# Calculated band gaps for crystals of space group C2/m that contain oxygen

For this table we calculated the band gaps of 15 crystals of space group C2/m that contain oxygen, using PBE0@PBE as implemented in GPAW 26.7.0. Before these calculations, the crystal structures had been relaxed with PBE. The mean atomic mass is not a calculated result. It follows directly from the formula.

| crystal | band gap (eV) | mean atomic mass (u) |
|---|---|---|
| Pb6S5O | 1.2 | 118.3 |
| ZnAg2SnO4 | 2.1 | 58.0 |
| Ge3SnO8 | 3.3 | 38.7 |
| SiSn3O8 | 3.5 | 42.7 |
| Cd2As2O7 | 4.0 | 44.2 |
| TaNO | 4.2 | 70.3 |
| Ga2O3 | 4.4 | 37.5 |
| Hf2In2O7 | 4.9 | 63.5 |
| Li3Zn2SbO6 | 5.0 | 30.8 |
| Mg9Zn2CdO12 | 5.1 | 27.2 |
| Ba2LaNbO6 | 5.7 | 60.2 |
| Na2CO3 | 6.5 | 17.7 |
| LaLuO3 | 6.5 | 72.4 |
| LuAlO3 | 6.8 | 50.0 |
| Lu2Si2O7 | 7.4 | 47.1 |

For these crystals, mean atomic mass and band gap vary largely independently of each other. Of all entries, Pb6S5O has the smallest band gap and Lu2Si2O7 the largest, at 1.2 eV and 7.4 eV respectively. The mean band gap is 6.9 eV for the 3 crystals that contain lutetium and 4.2 eV for all the others.

These calculations cover properties, not whether a crystal can be made, and some of the crystals listed are purely hypothetical.